### Crystals of space group Cm that contain antimony: band gaps

The values in this table are band gaps for 10 crystals of space group Cm that contain antimony, calculated in GPAW 26.7.0 at the PW91 level. All structures used here come from an earlier relaxation with PBEsol. Unlike the other columns, the mean atomic mass does not depend on the calculations. It is given by the formula.

| crystal | band gap (eV) | mean atomic mass (u) |
|---|---|---|
| Al3Ga2BSb6 | 0.71 | 80.15 |
| Al6Ga4InBSb12 | 0.69 | 84.48 |
| Al5GaSb4P2 | 0.51 | 62.80 |
| Al3Ga2InSb6 | 0.39 | 88.81 |
| AlIn2Sb2P | 0.28 | 88.52 |
| AlGa3Sb4 | 0.25 | 90.40 |
| Ge2Sb2Te5 | 0.00 | 114.09 |
| In6Sb2AsP3 | 0.00 | 91.69 |
| GaIn4Sb3As2 | 0.00 | 104.41 |
| AlIn2Sb2N | 0.00 | 85.69 |

In most cases, a crystal whose band gap is larger has a mean atomic mass that is lower. The trend does not hold everywhere. AlGa3Sb4 has a larger band gap than AlIn2Sb2N (0.25 eV vs. 0.00 eV), and still its mean atomic mass (90.40 u) is higher than that of AlIn2Sb2N (85.69 u). Splitting the table helps here: the 7 crystals that contain aluminium average 0.40 eV in band gap, the others 0.00 eV.